This entry collects 15 crystals of space group P6/mmm. For each one, the shortest interatomic distance, volume per atom and c/a ratio were calculated with PBEsol, and the runs were done in the unnamed code.

```
crystal	shortest distance (Å)	volume per atom (Å³)	c/a
LaRh3B2	2.21	13.36	0.57
Li3N	1.92	10.83	1.07
YRu3Si2	2.40	15.72	0.66
TaN	2.09	11.35	0.56
RhPb	2.76	20.56	0.78
Mg	2.92	22.83	0.61
Rb3As	3.38	56.07	1.09
Hf	2.84	21.38	0.62
AlB2	1.73	8.47	1.09
CoSn	2.57	16.39	0.80
YGa2	2.41	20.19	0.97
YCo5	2.40	13.16	0.81
TiB2	1.74	8.37	1.06
Zr	2.87	22.22	0.63
TiBe12	2.11	8.62	1.73
```

There is a general tendency for a larger shortest interatomic distance to go with a larger volume per atom. Do not expect it to hold for every pair. The trend does not hold for CoSn compared with YGa2. Although CoSn has the larger shortest interatomic distance, 2.57 Å against 2.41 Å, its volume per atom of 16.39 Å³ is smaller than the 20.19 Å³ of YGa2. The shortest interatomic distance spans a range from 1.73 Å for AlB2 up to 3.38 Å for Rb3As, which mark the smallest and largest values in the set.